Results for crystals of space group Pmm2 that contain germanium: densities of states near the Fermi level

For 10 crystals of space group Pmm2 that contain germanium, we calculated the densities of states near the Fermi level with r2SCAN+rVV10, using VASP. The results are collected in the table. The structures used here come from an earlier relaxation with r2SCAN, not with the method of the present calculations. The column with the mean atomic mass was not calculated in the simulations but taken from the formula of each crystal.

```
crystal     mean atomic mass (u)  DOS within 0.2 eV of the Fermi level (states/eV per atom)
Sr2CdGeO5                   48.9                                                      0.134
Ba2CdGeO5                   60.0                                                      0.148
NiIrSiGe                    87.9                                                      0.281
ZrTaSiGe                    93.2                                                      0.368
ZrHfSiGe                    92.6                                                      0.370
ZrTiSiGe                    60.0                                                      0.430
ZrNbSiGe                    71.2                                                      0.458
TiTaSiGe                    82.4                                                      0.482
TiNbSiGe                    60.4                                                      0.486
Ti3MoSi3Ge                  49.6                                                      0.495
```

With 0.495 states/eV per atom, the density of states near the Fermi level of Ti3MoSi3Ge is the highest in this table. The density of states near the Fermi level of Sr2CdGeO5, 0.134 states/eV per atom, is the lowest. In this table, the mean atomic mass and the density of states near the Fermi level show no clear relation. On average, the density of states near the Fermi level is 0.473 states/eV per atom for the 4 crystals that contain titanium. For the remaining crystals it is 0.293 states/eV per atom.